### Crystals of two elements, computed refractive index at 589 nm with excitons and exciton binding energy

11 crystals of two elements are listed below with their refractive index at 589 nm with excitons and exciton binding energy. All values were calculated with G0W0+BSE in VASP. The crystal structures were relaxed beforehand with HSE06.

| crystal | refractive index at 589 nm, with excitons | binding energy of the lowest direct exciton (eV) |
|---|---|---|
| SiO2 (P6_3/mmc) | 1.5 | 1.510 |
| SiO2 (I-42d) | 1.5 | 1.393 |
| GeO2 (P4_12_12) | 1.6 | 1.109 |
| GeO2 (I-42d) | 1.7 | 1.212 |
| TiO2 (P6_3/mmc) | 1.8 | 1.073 |
| Ta2O5 (C2/m) | 2.0 | 0.756 |
| Y2O3 (P-3m1) | 2.0 | 0.680 |
| ZrO2 (rutile) | 2.2 | 0.495 |
| Ta2O5 (C2/c) | 2.4 | 0.488 |
| GeS2 (P4_12_12) | 2.5 | 0.463 |
| TiO2 (Pnma) | 2.5 | 0.541 |

In most cases, the refractive index at 589 nm with excitons is lower where the exciton binding energy is larger. Compare TiO2 (Pnma) and Ta2O5 (C2/c): exciton binding energy 0.541 eV against 0.488 eV, refractive index at 589 nm with excitons 2.5 against 2.4. Despite the larger exciton binding energy, TiO2 (Pnma) has the higher refractive index at 589 nm with excitons.